**Table of calculated volume per atom and density of states near the Fermi level: crystals that contain niobium**

The table lists the volume per atom and density of states near the Fermi level of 10 crystals that contain niobium, calculated with LDA in GPAW.

| crystal | volume per atom (Å³) | DOS within 0.2 eV of the Fermi level (states/eV per atom) |
|---|---|---|
| NbV2N3 (P-6) | 9.6 | 0.3 |
| NbMoN2 (P6_3/mmc) | 9.9 | 0.3 |
| ZrNbC2 (P4/mmm) | 11.5 | 0.3 |
| NbCo2Ag (Heusler) | 12.9 | 0.4 |
| NbWSi4 (C2/m) | 13.7 | 0.3 |
| NbSi2 (I4/mmm) | 14.3 | 0.3 |
| TiNbSiGe (Pm) | 15.1 | 0.6 |
| TaNb2Ru2W (P4mm) | 15.5 | 0.8 |
| Nb2Si (antifluorite) | 17.6 | 0.8 |
| NbWTeS3 (P3m1) | 19.0 | 0.4 |

NbV2N3 marks the lower end of the volume per atom values with 9.6 Å³, and NbWTeS3 the upper end with 19.0 Å³. A larger volume per atom tends to go with a higher density of states near the Fermi level in this table. NbSi2 departs from this tendency: its volume per atom is larger than that of NbCo2Ag (14.3 Å³ against 12.9 Å³), yet its density of states near the Fermi level is lower (0.3 states/eV per atom against 0.4 states/eV per atom). Among the 3 crystals that contain tungsten, the mean volume per atom is 16.1 Å³, against 13.0 Å³ for all other entries.